Below are 6 crystals of the CsCl type, each with its density of states near the Fermi level, lattice parameter a and formation energy as calculated with PW91 in SIESTA.

| crystal | DOS within 0.2 eV of the Fermi level (states/eV per atom) | a (Å) | formation energy (eV/atom) |
|---|---|---|---|
| WSi | 1.100 | 3.0659 | 0.179 |
| ReW | 0.904 | 3.1538 | 0.090 |
| NbW | 0.612 | 3.2448 | -0.046 |
| CdAg | 0.257 | 3.3760 | -0.081 |
| CuPt | 1.011 | 3.0221 | -0.112 |
| PdSi | 0.394 | 3.0834 | -0.245 |

Crystals with a larger lattice parameter a mostly have a lower density of states near the Fermi level. WSi departs from this tendency: its lattice parameter a is larger than that of CuPt (3.0659 Å against 3.0221 Å), yet its density of states near the Fermi level is higher (1.100 states/eV per atom against 1.011 states/eV per atom).